# Calculated density, maximum zone-centre phonon frequency without LO shift and volume per atom for crystals that contain scandium

Below are 14 crystals that contain scandium. For each one, the table shows the density, maximum zone-centre phonon frequency without LO shift and volume per atom that come out of our r2SCAN calculations in GPAW.

<table>
<tr><th>crystal</th><th>density (g/cm³)</th><th>max. phonon at Γ, no LO shift (cm⁻¹)</th><th>volume per atom (Å³)</th></tr>
<tr><td>Sc2BeP2Se (P-6m2)</td><td>2.971</td><td>922.46</td><td>22.343</td></tr>
<tr><td>Sc2BeP2Te (P-6m2)</td><td>3.301</td><td>909.77</td><td>24.183</td></tr>
<tr><td>ScAl3C3 (P6_3/mmc)</td><td>3.305</td><td>841.39</td><td>11.622</td></tr>
<tr><td>MgScSe2I (I-4m2)</td><td>3.962</td><td>292.73</td><td>29.685</td></tr>
<tr><td>BaScGeH (P-6m2)</td><td>4.618</td><td>795.02</td><td>23.008</td></tr>
<tr><td>Sc3C2I (P-3m1)</td><td>4.629</td><td>587.89</td><td>17.088</td></tr>
<tr><td>ScAs (rock salt)</td><td>4.845</td><td>231.89</td><td>20.543</td></tr>
<tr><td>ScCuTeS (Pmm2)</td><td>5.128</td><td>377.29</td><td>21.708</td></tr>
<tr><td>ScNi (CsCl type)</td><td>5.513</td><td>200.72</td><td>15.609</td></tr>
<tr><td>Sc2CuSn (F-43m)</td><td>5.676</td><td>200.64</td><td>19.908</td></tr>
<tr><td>ScGa3 (Cu3Au type)</td><td>6.218</td><td>256.69</td><td>16.966</td></tr>
<tr><td>ScNiSb (half-Heusler)</td><td>6.673</td><td>245.21</td><td>18.698</td></tr>
<tr><td>ScCdAg2 (Heusler)</td><td>8.195</td><td>201.31</td><td>18.899</td></tr>
<tr><td>Sc2ZnIr (Heusler)</td><td>8.305</td><td>260.37</td><td>17.370</td></tr>
</table>

If we scan the maximum zone-centre phonon frequency without LO shift column, Sc2BeP2Se comes out on top and Sc2CuSn ends up at the bottom. If we compare any two crystals, the one with the higher density most often has the lower maximum zone-centre phonon frequency without LO shift. Take Sc2ZnIr and ScNi. The density of Sc2ZnIr is higher, 8.305 g/cm³ against 5.513 g/cm³, but its maximum zone-centre phonon frequency without LO shift, 260.37 cm⁻¹, is higher than that of ScNi, 200.72 cm⁻¹.